**Listing of longitudinal speed of sound, elastic constant C44, transverse speed of sound and Young's modulus for crystals of space group I-4 that contain oxygen**

The table lists longitudinal speed of sound, elastic constant C44, transverse speed of sound and Young's modulus for 9 crystals of space group I-4 that contain oxygen, calculated with MACE-MPA-0 in MACE.

```
crystal,longitudinal speed of sound (km/s),C44 (GPa),transverse speed of sound (km/s),Young's modulus (GPa)
AgPbBO4,3.74,16.85,1.5,39.14
Al4AsP3O16,4.89,16.98,3.2,50.50
HfZn4SiO8,5.05,36.33,2.2,76.01
AgGeBO4,5.67,30.67,2.7,96.06
Zn4SiGeO8,6.11,60.49,2.9,110.55
Hf2SiGeO8,6.67,76.57,3.5,252.97
YNbGe2O8,6.97,52.35,3.5,186.18
HfSi2SnO8,6.99,57.82,3.5,220.32
ScTaSi2O8,7.61,65.92,4.0,244.57
```

- The Young's modulus is highest for Hf2SiGeO8, at 252.97 GPa, and lowest for AgPbBO4, at 39.14 GPa.
- As a rule, where the Young's modulus is higher, the elastic constant C44 is higher too.
- Exceptions exist, among them AgGeBO4 and HfZn4SiO8. The Young's modulus of AgGeBO4 is higher (96.06 GPa versus 76.01 GPa), while its elastic constant C44 is lower (30.67 GPa versus 36.33 GPa).
- The mean Young's modulus is 180.88 GPa for the 5 crystals that contain silicon and 92.97 GPa for all others.